### Maximum atomic spin moment and gap between filled and empty levels across a set of point defects in crystals that contain cadmium

Listed below are maximum atomic spin moment and gap between filled and empty levels of 10 point defects in crystals that contain cadmium. Every value was calculated with PBE using GPAW 26.7.0.

| crystal | crystal structure | defect | max. spin moment of an atom (μB) | gap between filled and empty levels (eV) |
|---|---|---|---|---|
| MgCdPCl | I2_12_12_1 | Ge-doped, cell of 32 atoms | 0.1 | 0.35 |
| Ga2CdSe4 | I-4 | Bi-doped, cell of 35 atoms | 0.2 | 0.00 |
| ZrCdB2O6 | R-3 | Ge-doped, cell of 40 atoms | 0.2 | 0.54 |
| MgZn3Cd2O6 | C222 | Zn vacancy (site 2 of 2), cell of 23 atoms | 0.3 | 0.00 |
| AlInCdO4 | Imma | In vacancy, cell of 27 atoms | 0.3 | 0.00 |
| Ca2CdHgS4 | P3m1 | As-doped, cell of 32 atoms | 0.3 | 0.05 |
| HfAl2CdO6 | P-3m1 | Ag-doped, cell of 40 atoms | 0.4 | 0.00 |
| MgZn2CdO4 | Pm | Cu-doped, cell of 32 atoms | 0.6 | 0.15 |
| ZnCdHgS3 | P3m1 | Mn-doped, +2% biaxial strain in the (0001) plane, cell of 24 atoms | 4.2 | 0.38 |
| Mn3CdSe4 | P3m1 | 6.25% Bi, +2.4% biaxial strain in the (0001) plane | 4.3 | 0.00 |

Comparing the gap between filled and empty levels with the maximum atomic spin moment row by row gives no clear pattern.